In a series of CP2K 2026.2 calculations with PBE, the band gap and effective electron mass were determined for 9 crystals that contain strontium, and the table summarizes the outcome. The structures used here were not relaxed in the present calculations but had previously been relaxed with PBEsol. Unlike the other columns, the mean atomic mass was not calculated but derived from the formula of each crystal.

```
crystal      structure  mean atomic mass (u)  band gap (eV)  electron mass (mₑ)
SrCaZrSnO6        P4mm                 43.36          2.615               0.315
SrHfTaNbO8          Cm                 55.66          3.175               1.402
BaSr2PbHF7          Pm                 54.48          4.026               0.948
Sr2ZrSnO6         I4/m                 48.12          4.145               0.493
SrWS4           I4_1/a                 66.62          1.161               0.897
Sr3Zr2TiO9        Cmmm                 42.48          2.598               0.666
BaSrAg4O4        I-4m2                 72.04          1.651               0.648
SrLi2TaNbO7     P4/nmm                 40.61          1.567               0.424
SrCaTiSnO6        P4mm                 39.03          1.748               0.674
```

The calculated band gap reaches its largest value for Sr2ZrSnO6, namely 4.145 eV, and its smallest for SrWS4, namely 1.161 eV. No evident connection between the band gap and the effective electron mass can be read from the table.